### Elastic constant C44 and mean nearest-neighbour distance of crystals of two elements

Here we collect 12 crystals of two elements. For each, the elastic constant C44 and mean nearest-neighbour distance were calculated with PET-MAD-S 1.6, using UPET 0.3.1.

| crystal | structure | C44 (GPa) | mean nearest-neighbour distance (Å) |
|---|---|---|---|
| NbGa2 | P6/mmm | 77 | 2.6395 |
| Si9C | R3m | 59 | 2.2127 |
| ScC | rock salt | 57 | 2.3414 |
| Cu3Pt | Cu3Au type | 101 | 2.6059 |
| Si5Sn3 | P3m1 | 29 | 2.4530 |
| BaSb2 | P6/mmm | 10 | 3.2583 |
| Ge5C3 | P-43m | 117 | 2.0821 |
| Nb4Al3 | P6/mmm | 107 | 2.6308 |
| La3Mg | Cu3Au type | 9 | 3.5992 |
| Cs2S | P6_3/mmc | 11 | 3.5381 |
| TlBr | rock salt | 1 | 3.3384 |
| CsI | CsCl type | 7 | 3.9838 |

There is a general tendency for the mean nearest-neighbour distance to be smaller in crystals whose elastic constant C44 is higher. An exception appears with NbGa2 and Si5Sn3. The mean nearest-neighbour distance of NbGa2 is larger (2.6395 Å, against 2.4530 Å for Si5Sn3), even though NbGa2 has the higher elastic constant C44 (77 GPa, against 29 GPa). Nb4Al3 and Si9C form a further exception. The elastic constant C44 of Nb4Al3 is higher (107 GPa against 59 GPa for Si9C), while the mean nearest-neighbour distance of Nb4Al3 is larger, with 2.6308 Å against 2.2127 Å.